# Computed band gap, surface energy and mean nearest-neighbour distance of films that contain magnesium

10 films that contain magnesium, each with its band gap, surface energy and mean nearest-neighbour distance. The numbers come from my PBEsol calculations in GPAW.

| crystal | crystal structure | film | band gap (eV) | surface energy (J/m²) | mean nearest-neighbour distance (Å) |
|---|---|---|---|---|---|
| MgSn2O5(001) | Cmcm | 15.3 Å | 1.0 | 1.77 | 1.999 |
| MgZr2O5(001) | Cmcm | 10.4 Å | 3.8 | 1.63 | 1.962 |
| MgCu2O3(010) | Pmmn | 4.7 Å | 0.0 | 1.47 | 2.014 |
| La2MgTiO6(010) | P2_1/c | 8.4 Å | 3.0 | 1.18 | 2.020 |
| MgTi(110) | CsCl type | 14.1 Å | 0.0 | 1.17 | 2.767 |
| LiMgPdSn(110) | F-43m | 9.1 Å | 0.0 | 0.94 | 2.711 |
| Mg2Sn(111) | antifluorite | 11.7 Å | 0.2 | 0.51 | 2.865 |
| MgZn3S4(11-20) | P3m1 | 7.7 Å | 2.8 | 0.49 | 2.284 |
| MgZnTe2(11-20) | R3m | 6.6 Å | 1.8 | 0.35 | 2.631 |
| MgBi(11-20) | WC type | 9.1 Å | 0.0 | 0.31 | 3.007 |

The mean nearest-neighbour distance and the surface energy tend to move in opposite directions here. Compare MgTi(110) and MgZn3S4(11-20). The mean nearest-neighbour distance of MgTi(110) is larger (2.767 Å against 2.284 Å), but its surface energy, 1.17 J/m², is higher than that of MgZn3S4(11-20), 0.49 J/m². MgSn2O5(001) and La2MgTiO6(010) have nearly the same mean nearest-neighbour distance, 1.999 Å and 2.020 Å, but clearly different surface energies: 1.77 J/m² and 1.18 J/m². Crystals that contain oxygen (4 of them) show a mean surface energy of 1.51 J/m². The others show 0.63 J/m². The surface energy ranges from 0.31 J/m² for MgBi(11-20) to 1.77 J/m² for MgSn2O5(001).